Electron affinity and band gap across films that contain zinc

For 10 films that contain zinc the electron affinity and band gap were computed with PBE+D3, using VASP 6.6.1, and the results are listed below. Before these calculations, the structures had been relaxed with a different method, PBEsol.

| crystal | crystal structure | film | electron affinity (eV) | band gap (eV) |
|---|---|---|---|---|
| ZnGeN2(11-20) | R3m | 9.5 Å | 5.01 | 0.3 |
| Zn3CdO4(11-20) | P3m1 | 8.2 Å | 4.85 | 1.0 |
| ZnSnTeC(11-20) | R3m | 7.6 Å | 4.31 | 0.5 |
| Zn2CdHgS4(010) | Cm | 9.9 Å | 4.18 | 1.7 |
| HgZnTe2(11-20) | R3m | 8.9 Å | 3.91 | 1.1 |
| Zn2NCl(100) | Pna2_1 | 9.1 Å | 3.81 | 1.9 |
| Zn2CdTe2Se(11-20) | P3m1 | 8.5 Å | 3.69 | 1.7 |
| MgZnHgTe3(11-20) | P3m1 | 6.7 Å | 3.65 | 1.5 |
| ZnS(10-10) | wurtzite | 13.1 Å | 3.60 | 2.3 |
| MgZnO2(11-20) | P3m1 | 9.8 Å | 3.58 | 2.1 |

ZnS(10-10) has the largest band gap, at 2.3 eV, while ZnGeN2(11-20) has the smallest, at 0.3 eV. The band gap and the electron affinity broadly run in opposite directions here. A larger band gap usually means a smaller electron affinity, though not in every case. Zn2NCl(100) goes against this. Its band gap is larger than that of MgZnHgTe3(11-20) (1.9 eV against 1.5 eV), yet its electron affinity is larger (3.81 eV against 3.65 eV).